Results for crystals of space group Ama2: lattice parameter a and bulk modulus

The following table holds calculated values of the lattice parameter a and bulk modulus for 6 crystals of space group Ama2. The calculations were done with SevenNet-0+D3(BJ) in SevenNet.

```
crystal    a (Å)  bulk modulus (GPa)
Al2SnO4     8.35               60.14
Be2SiSnN4   5.98              192.36
In2CuAgS4   7.93               57.87
ZnIn2Se4    8.06               35.54
CuInS2      7.78               65.86
GaCuS2      7.50               73.08
```

The largest lattice parameter a in the table is found for Al2SnO4 (8.35 Å), and the smallest for Be2SiSnN4 (5.98 Å). A tendency can be seen for the bulk modulus to be lower where the lattice parameter a is larger. An exception is seen with Al2SnO4 and In2CuAgS4: Al2SnO4 has the larger lattice parameter a (8.35 Å against 7.93 Å), yet its bulk modulus (60.14 GPa) is higher than that of In2CuAgS4 (57.87 GPa).